## Minimum direct gap, lattice parameter c, formation energy and density across crystals of space group P-62m that contain nitrogen

Each row is one of 7 crystals of space group P-62m that contain nitrogen, with its minimum direct gap, lattice parameter c, formation energy and density as calculated with rev-vdW-DF2 in VASP.

```
crystal  minimum direct gap (eV)  c (Å)  formation energy (eV/atom)  density (g/cm³)
GaInN2                       0.3   7.02                      0.1575            5.049
B6AsN5                       0.8   6.67                     -0.7212            2.823
B6PN5                        1.1   6.64                     -0.8855            2.293
GaB5N6                       3.8   6.45                     -1.0254            2.982
AlBN2                        2.7   6.43                     -1.0274            2.456
AlB5N6                       3.8   6.41                     -1.1676            2.400
ScB5N6                       2.4   6.09                     -1.0581            2.683
```

There's a trend here: go to a larger lattice parameter c and the formation energy tends to be higher too. Take AlB5N6 and ScB5N6, though. The lattice parameter c of AlB5N6 is larger, 6.41 Å to 6.09 Å, but its formation energy, at -1.1676 eV/atom, is lower than the -1.0581 eV/atom of ScB5N6.